# Computed volume per atom, density and onset of strong absorption of crystals of two elements

This table holds 13 crystals of two elements. Its columns give the volume per atom, density and onset of strong absorption. All values came from rev-vdW-DF2 calculations in VASP.

| crystal | structure | volume per atom (Å³) | density (g/cm³) | onset of absorption above 10 per μm (eV) |
|---|---|---|---|---|
| SiS2 | CdI2 type | 18.167 | 2.809 | 3.52 |
| Ge2O3 | R-3 | 13.677 | 4.693 | 3.50 |
| MoO3 | P2_1/m | 12.752 | 4.686 | 2.94 |
| PbO | Pbcm | 19.643 | 9.434 | 2.57 |
| RuO4 | C2/c | 15.303 | 3.582 | 2.55 |
| Se2C | Cmce | 28.149 | 3.342 | 2.18 |
| SnS2 | P6_3mc | 23.051 | 4.390 | 2.05 |
| P2S3 | Pnma | 19.978 | 2.629 | 1.72 |
| MoSe2 | P6_3/mmc | 20.500 | 6.855 | 1.67 |
| Sb2S3 | Pnma | 24.235 | 4.655 | 1.57 |
| SnS | Cmcm | 24.120 | 5.190 | 1.28 |
| SnSe | Pnma | 27.351 | 6.001 | 1.27 |
| Te2C | Cmce | 32.268 | 4.584 | 0.99 |

The onset of strong absorption ranged from 0.99 eV for Te2C to 3.52 eV for SiS2. We saw a tendency in the table. Where the volume per atom was larger, the onset of strong absorption was mostly lower. Compare Se2C with MoSe2. The volume per atom of Se2C was 28.149 Å³, that of MoSe2 was 20.500 Å³. The onset of strong absorption came to 2.18 eV and 1.67 eV. So the onset of strong absorption of Se2C was higher, against the tendency. The mean onset of strong absorption was 2.89 eV for the 4 crystals that contain oxygen. It was 1.81 eV for all other crystals.